To get a feel for how such data can be read, we start from a table of 12 crystals of three elements. Their maximum atomic spin moments were calculated with LDA in CP2K. For these calculations we started from crystal structures that had been relaxed with PBEsol. The mean atomic mass is listed only for comparison, since it can be found from the formula without any calculation.

```
crystal	structure	max. spin moment of an atom (μB)	mean atomic mass (u)
Cr3Fe2O8	R3m	0.000	30.44
Co7Cu2Ag3	P3m1	0.000	71.94
CoNiSi2	Pmm2	0.281	43.45
NiHO2	Cmcm	0.304	22.92
CuSnO3	R-3	0.604	46.05
Co2SiGe	P4/mmm	0.616	54.65
AlNi2O4	spinel	1.145	29.77
K2NiF4	I4/mmm	1.510	30.41
Fe3Co3Ni2	P2/c	2.642	57.72
CrAgO2	C2/m	2.817	47.97
Mn3Cu5Ag2	P4/mmm	3.664	69.83
K2CrF4	I4/mmm	3.847	29.45
```

Sorting the table by maximum atomic spin moment leaves the values of mean atomic mass in no recognisable order, so the two appear unrelated in this set.